Here are 9 crystals of space group I4/mmm that contain silicon with their formation energy and volume per atom. These values come from LDA calculations run in SIESTA. The mean atomic mass isn't a calculated result. It follows directly from the chemical formula.

| crystal | formation energy (eV/atom) | mean atomic mass (u) | volume per atom (Å³) |
|---|---|---|---|
| Ta2MoSi6 | -0.519 | 69.6 | 13.8 |
| NbSi2 | -0.544 | 49.7 | 14.3 |
| YPd2Si2 | -1.024 | 71.6 | 16.3 |
| Ru2MoSi6 | -0.407 | 51.8 | 12.9 |
| Hf2MoSi6 | -0.482 | 69.0 | 14.6 |
| WSi2 | -0.437 | 80.0 | 13.2 |
| W2MoSi6 | -0.485 | 70.2 | 13.2 |
| ZrPd2Si2 | -0.870 | 72.0 | 15.2 |
| CoSi2 | -0.238 | 38.4 | 11.5 |

The volume per atom ranges from 11.5 Å³ for CoSi2 up to 16.3 Å³ for YPd2Si2. On the whole, formation energy and volume per atom move in opposite directions here. Where the formation energy is higher, the volume per atom is usually smaller. Compare Hf2MoSi6 with Ta2MoSi6. Although Hf2MoSi6 has the higher formation energy, -0.482 eV/atom against -0.519 eV/atom, its volume per atom of 14.6 Å³ is larger than that of Ta2MoSi6, 13.8 Å³.